### Mean nearest-neighbour distance and density of states near the Fermi level of films that contain palladium

The table below lists the mean nearest-neighbour distance and density of states near the Fermi level of 17 films that contain palladium, which I calculated with r2SCAN in the unnamed plane-wave code.

| crystal | crystal structure | film | mean nearest-neighbour distance (Å) | DOS within 0.2 eV of the Fermi level (states/eV per atom) |
|---|---|---|---|---|
| MgPd2Pt5(100) | I4/mmm | 5.8 Å | 2.71 | 1.308 |
| AlPd8(001) | I4/mmm | 7.7 Å | 2.63 | 1.116 |
| Pd2Ir7Ru5Si14(110) | – | 15 Å, Pd at the surface | 2.45 | 0.212 |
| Pd2SiGe(010) | Pmc2_1 | 18.8 Å | 2.45 | 0.357 |
| AuPdSn2(11-20) | – | 8 Å, Sn at the surface | 2.72 | 0.586 |
| Ta8Pd(100) | I4/mmm | 9.6 Å | 2.77 | 0.987 |
| Hf3CoPd2Ge3(010) | Amm2 | 5.9 Å | 2.59 | 0.681 |
| Ti2Pd(101) | I4/mmm | 14.7 Å | 2.68 | 0.858 |
| Pd3P(010) | Pnma | 11.1 Å | 2.31 | 0.313 |
| PdSi(010) | Pnma | 13.8 Å | 2.41 | 0.329 |
| Co2PdSi6(10-10) | P-3m1 | 13.1 Å | 2.28 | 0.323 |
| Hf3PdSi4(100) | – | 14 Å, Pd at the surface | 2.53 | 0.376 |
| Pd2Te3(11-20) | R-3 | 10.6 Å | 2.67 | 0.464 |
| MgZnPd2(101) | – | 9 Å, Mg at the surface | 2.60 | 0.306 |
| CuPd(10-10) | – | 9 Å, Cu at the surface | 2.53 | 0.646 |
| TiPdSi2(010) | Pmc2_1 | 9.5 Å | 2.42 | 0.454 |
| ThPd2Si2(100) | I4/mmm | 10.4 Å | 2.56 | 0.619 |

There was a general tendency for a higher density of states near the Fermi level to go with a larger mean nearest-neighbour distance. TiPdSi2(010) and MgZnPd2(101) did not fit this. The density of states near the Fermi level of TiPdSi2(010) was higher (0.454 states/eV per atom against 0.306 states/eV per atom), but its mean nearest-neighbour distance was smaller, 2.42 Å against 2.60 Å. Another exception was AlPd8(001). Its density of states near the Fermi level of 1.116 states/eV per atom was higher than the 0.586 states/eV per atom of AuPdSn2(11-20), but its mean nearest-neighbour distance, 2.63 Å, was smaller than the 2.72 Å of AuPdSn2(11-20). The 7 crystals that contain silicon had a mean density of states near the Fermi level of 0.381 states/eV per atom, against 0.727 states/eV per atom for the rest.